For 13 crystals of space group Pm-3m that contain phosphorus, Grüneisen parameter, Debye temperature and lattice parameter a as calculated with PET-OMAD-S using UPET.

| crystal | Grüneisen parameter at 300 K | elastic Debye temperature (K) | a (Å) |
|---|---|---|---|
| La4P3Se | 2.42 | 217 | 6.00 |
| La4PS3 | 2.33 | 266 | 5.86 |
| Sc4Sb3P | 2.11 | 320 | 5.68 |
| Y4Sb3P | 2.04 | 286 | 6.00 |
| Zr4PN3 | 2.04 | 549 | 4.76 |
| La4P3S | 1.99 | 241 | 5.95 |
| Y4AsP3 | 1.87 | 382 | 5.64 |
| La4AsP3 | 1.76 | 200 | 6.04 |
| La4PSe3 | 1.75 | 207 | 6.01 |
| La4P3Te | 1.63 | 208 | 6.11 |
| Sc4AsP3 | 1.62 | 474 | 5.29 |
| Y4SbP3 | 1.34 | 367 | 5.75 |
| Y4P3S | 1.30 | 422 | 5.57 |

Mostly, a crystal with a larger lattice parameter a has a lower Debye temperature. Against the trend, Y4Sb3P has a larger lattice parameter a than La4P3S, 6.00 Å against 5.95 Å, while its Debye temperature of 286 K is higher than the 241 K of La4P3S. Of all entries, Zr4PN3 has the highest Debye temperature and La4AsP3 the lowest Debye temperature, with 549 K and 200 K.